The table below lists the density of states near the Fermi level and maximum atomic spin moment of 15 crystals that contain manganese. I calculate all values with PBEsol in GPAW 26.7.0. The structures come from an earlier relaxation with PBE, not with the method used here.

```
crystal      structure  DOS within 0.2 eV of the Fermi level (states/eV per atom)  max. spin moment of an atom (μB)
Mn2GaAg4Si        R-3m                                                      0.333                              3.76
Mn2GaAg4Sn        R-3m                                                      0.339                              3.81
MnNiPI            P3m1                                                      0.534                              3.28
MnGaCo2        Heusler                                                      0.588                              2.63
Mn2BrN            R-3m                                                      0.620                              2.58
Mn2NCl            R-3m                                                      0.638                              2.60
Mn3FeP4             Pm                                                      0.648                              1.50
MnGaPtOs         F-43m                                                      0.658                              3.28
MnFe4Pd3Pt2         Pm                                                      0.726                              3.54
MnFe4Ni3Pt2         Pm                                                      0.745                              3.16
Mn2CoSi          F-43m                                                      0.765                              2.50
Mn5NiGeSn         Amm2                                                      0.864                              1.94
Mn2P             P-62m                                                      0.897                              2.56
Mn3Ru3Ge2         Amm2                                                      0.945                              2.48
MnAs              Pnma                                                      1.147                              2.51
```

On the whole, the density of states near the Fermi level falls as the maximum atomic spin moment rises: where the maximum atomic spin moment is larger, the density of states near the Fermi level tends to be lower. Mn2P and Mn3FeP4 go against this: Mn2P has the larger maximum atomic spin moment (2.56 μB against 1.50 μB), yet its density of states near the Fermi level is higher, 0.897 states/eV per atom against 0.648 states/eV per atom. Compare Mn2CoSi and MnAs. Their maximum atomic spin moment is nearly equal, 2.50 μB against 2.51 μB, yet the density of states near the Fermi level is 0.765 states/eV per atom for the one and 1.147 states/eV per atom for the other.